# Crystals of space group Fm-3m: formation energy, band gap, mean nearest-neighbour distance and density of states near the Fermi level

The table covers 9 crystals of space group Fm-3m. Its columns give the formation energy, band gap, mean nearest-neighbour distance and density of states near the Fermi level, as calculated with PBEsol in ABINIT.

```
crystal    formation energy (eV/atom)  band gap (eV)  mean nearest-neighbour distance (Å)  DOS within 0.2 eV of the Fermi level (states/eV per atom)
K2ZrRuO6                        −1.99           0.00                                2.104                                                        0.5
Sc6Al2O                         −0.95           0.00                                2.371                                                        0.9
Cs2PbClF6                       −1.99           0.00                                2.422                                                        0.9
Rb2TeBrF6                       −2.00           0.00                                2.426                                                        0.4
Y6Al2N                          −0.62           0.00                                2.555                                                        0.7
Cu7Au                            0.00           0.00                                2.579                                                        0.3
AlPd7                           −0.33           0.00                                2.731                                                        1.3
Nb3W                            −0.03           0.00                                2.803                                                        1.1
AlAg7                           −0.05           0.00                                2.856                                                        0.2
```

Most crystals with a higher formation energy also show a larger mean nearest-neighbour distance. Compare Sc6Al2O and Rb2TeBrF6. The formation energy is −0.95 eV/atom for Sc6Al2O and −2.00 eV/atom for Rb2TeBrF6. The mean nearest-neighbour distance is 2.371 Å for Sc6Al2O and 2.426 Å for Rb2TeBrF6. So Sc6Al2O has the higher formation energy but the smaller mean nearest-neighbour distance. The mean nearest-neighbour distance of AlAg7 is 2.856 Å. This is the largest value in the table. The mean nearest-neighbour distance of K2ZrRuO6 is the smallest, at 2.104 Å.